The table lists density of states near the Fermi level, volume per atom and band gap for 12 crystals that contain cadmium. All values were calculated with LDA in SIESTA.

| crystal | structure | DOS within 0.2 eV of the Fermi level (states/eV per atom) | volume per atom (Å³) | band gap (eV) |
|---|---|---|---|---|
| CrCdS2 | R3m | 0.5 | 21.413 | 0.00 |
| CdPd | CsCl type | 0.4 | 16.015 | 0.00 |
| Cd2TeSe | R-3m | 0.3 | 24.024 | 0.00 |
| Li2CdGe | Heusler | 0.3 | 15.193 | 0.00 |
| Li2CdSn | Heusler | 0.3 | 17.143 | 0.00 |
| Cd2Pt | antifluorite | 0.3 | 20.457 | 0.00 |
| ZnAlCd | P4mm | 0.3 | 17.183 | 0.00 |
| ZrCdSeO2 | P4/mmm | 0.2 | 17.613 | 0.00 |
| ZnCdSn2O4 | P4/mmm | 0.2 | 13.431 | 0.00 |
| Cd2Sn2TeS3 | Pmmm | 0.2 | 23.041 | 0.00 |
| Cd3TeS2 | I4/mmm | 0.2 | 21.489 | 0.00 |
| CdSn3O4 | Amm2 | 0.1 | 16.637 | 0.00 |

The largest volume per atom is found for Cd2TeSe (24.024 Å³), the smallest for ZnCdSn2O4 (13.431 Å³). The density of states near the Fermi level and the volume per atom appear unrelated here. A mean volume per atom of 22.851 Å³ is found for the 3 crystals that contain tellurium, against 17.232 Å³ for the rest.